Data: band gaps of crystals of space group P3m1

Below are band gaps for 6 crystals of space group P3m1. The values were computed with PW91, using GPAW 26.7.0. The crystal structures were relaxed beforehand with r2SCAN. The column of mean atomic mass follows directly from each formula.

| crystal | mean atomic mass (u) | band gap (eV) |
|---|---|---|
| Al2Ga3BN6 | 29.8 | 2.943 |
| ZrSiC2 | 35.8 | 0.895 |
| ZnSiN2 | 30.4 | 0.753 |
| HfTiVN3 | 53.2 | 0.000 |
| Si2GeSn | 61.9 | 0.000 |
| Ga4SbAs3 | 78.2 | 0.000 |

Crystals with a larger band gap mostly have a lower mean atomic mass. The tendency does not hold for ZrSiC2 and ZnSiN2. Although the band gap of ZrSiC2 (0.895 eV) is larger than that of ZnSiN2 (0.753 eV), its mean atomic mass (35.8 u) is higher than that of ZnSiN2 (30.4 u).